# Table of volume per atom and density for crystals of two elements

The table lists the volume per atom and density of 14 crystals of two elements. All values were calculated with PBE in the unnamed plane-wave code.

| crystal | volume per atom (Å³) | density (g/cm³) |
|---|---|---|
| ZnO (R-3m) | 10.14 | 6.7 |
| CuO (P2_1/c) | 11.31 | 5.8 |
| CaB2 (I4/mmm) | 12.06 | 2.8 |
| NaH (CsCl type) | 13.02 | 1.5 |
| Al2Ni (P-3m1) | 13.89 | 4.5 |
| Zn2Pt (I4/mmm) | 14.80 | 12.2 |
| MgBe3 (R3m) | 15.48 | 1.4 |
| GaP (CsCl type) | 16.75 | 5.0 |
| Hf3S5 (P6/mmm) | 21.56 | 6.7 |
| BiH (Pmma) | 22.43 | 7.8 |
| CsOs (R-3m) | 25.23 | 10.6 |
| ZnSe3 (Pmmn) | 32.84 | 3.8 |
| Si2Sn5 (I4/mmm) | 35.78 | 4.3 |
| CsCr (CsCl type) | 49.90 | 3.1 |

At the top of the range in density stands Zn2Pt, with 12.2 g/cm³. At the bottom stands MgBe3, with 1.4 g/cm³. In this table, the volume per atom and the density show no clear relation. Density is the mean atomic mass divided by the volume per atom. With mass in u and volume in Å³, the quotient is multiplied by 1.6605 to give g/cm³.